Crystals that contain palladium: calculated formation energy, mean nearest-neighbour distance and density of states near the Fermi level

We calculated the formation energy, mean nearest-neighbour distance and density of states near the Fermi level of 10 crystals that contain palladium with r2SCAN, using GPAW 26.7.0, and the results are collected in the table. The mean atomic mass comes straight from the formula and is not an outcome of the calculations.

| crystal | structure | formation energy (eV/atom) | mean nearest-neighbour distance (Å) | mean atomic mass (u) | DOS within 0.2 eV of the Fermi level (states/eV per atom) |
|---|---|---|---|---|---|
| NiPdPtSi6 | Imm2 | -0.2764 | 2.38 | 59 | 0.3 |
| CoNi2Pd3Si3 | I-4m2 | -0.0782 | 2.40 | 64 | 0.6 |
| Co5Pd | P-3m1 | 0.0455 | 2.49 | 67 | 0.8 |
| SrPd2Ge2 | I4/mmm | -0.7364 | 2.70 | 89 | 0.5 |
| PdGe | Pnma | -0.4278 | 2.49 | 90 | 0.2 |
| LaPd2As2 | I4/mmm | -0.9888 | 2.69 | 100 | 0.3 |
| PdPtSn8 | C222 | -0.1741 | 2.80 | 125 | 0.3 |
| PdPtSbI | P3m1 | -0.2078 | 2.79 | 138 | 0.5 |
| PdPt | R-3m | -0.0384 | 2.77 | 151 | 1.8 |
| InAuPdBi | F-43m | 0.1211 | 3.03 | 157 | 0.8 |

No crystal in the table exceeds InAuPdBi in mean nearest-neighbour distance, which reaches 3.03 Å there, and none falls below NiPdPtSi6, at 2.38 Å. There is a tendency here: where the mean nearest-neighbour distance is larger, the mean atomic mass is mostly higher as well. PdPtSn8 does not fit this tendency: its mean nearest-neighbour distance is larger than that of PdPt (2.80 Å against 2.77 Å), yet its mean atomic mass is lower (125 u against 151 u).